# Calculated net spin moments per atom for crystals of space group R3m

For 9 crystals of space group R3m, the table gives the net spin moments per atom as calculated with PBEsol using GPAW. Relaxation of the crystal structures was done first, with PBE. The mean atomic mass is not a calculated result but follows from the formula.

| crystal | mean atomic mass (u) | net moment per atom (μB) |
|---|---|---|
| Ga2NiO4 | 37.4 | 0.001 |
| Li2Co3NiO8 | 27.0 | 0.058 |
| Ta3NbCo8 | 92.3 | 0.140 |
| Li2MnCo3O8 | 26.7 | 0.143 |
| Li2FeCo3O8 | 26.8 | 0.214 |
| K2MoBr3Cl3 | 57.8 | 0.222 |
| K2RuBr3Cl3 | 58.4 | 0.222 |
| CaFe4HgO8 | 42.3 | 0.546 |
| CaZnFe4O8 | 32.6 | 0.568 |

Across these crystals, the mean atomic mass gives no clear guide to the net spin moment per atom.